# Results for crystals that contain titanium: Young's modulus and bulk modulus

This table summarises the Young's modulus and bulk modulus of 13 crystals that contain titanium. Each value comes from an LDA calculation run in the unnamed plane-wave code.

```
crystal        structure  Young's modulus (GPa)  bulk modulus (GPa)
TiSnS4               I-4                     32                22.3
HfTi2Pb3O9            Cm                    118               127.0
TiCoNiSi6           I4mm                    212               163.8
TiTaSi2             Cmmm                    198               170.1
Ba2SrCaTi4O12     I4/mmm                    289               198.8
TiO2                C2/m                    181               208.8
TiNi5              F-43m                    293               237.1
Sc3TiN4            Pm-3m                    464               250.4
TiIrO4              Cmmm                    270               281.2
ZrTiN2            P4/mmm                    447               293.1
Hf3TiN4            Pm-3m                    461               302.3
HfTiTaN3           P-3m1                    455               324.8
Ti2NbN3             C2/m                    487               328.4
```

The highest bulk modulus in the table belongs to Ti2NbN3, at 328.4 GPa, and the lowest to TiSnS4, at 22.3 GPa. On the whole, the Young's modulus tends to rise with the bulk modulus. Compare TiO2 with TiCoNiSi6: the former has the higher bulk modulus, at 208.8 GPa against 163.8 GPa, but its Young's modulus of 181 GPa is lower than the 212 GPa of TiCoNiSi6. The comparison of TiIrO4 with TiNi5 also runs counter to the trend. With 281.2 GPa, TiIrO4 has the higher bulk modulus (the value for TiNi5 is 237.1 GPa), but its Young's modulus of 270 GPa is lower than the 293 GPa obtained for TiNi5. The mean bulk modulus is 299.8 GPa among the 5 crystals that contain nitrogen and 176.1 GPa among the rest.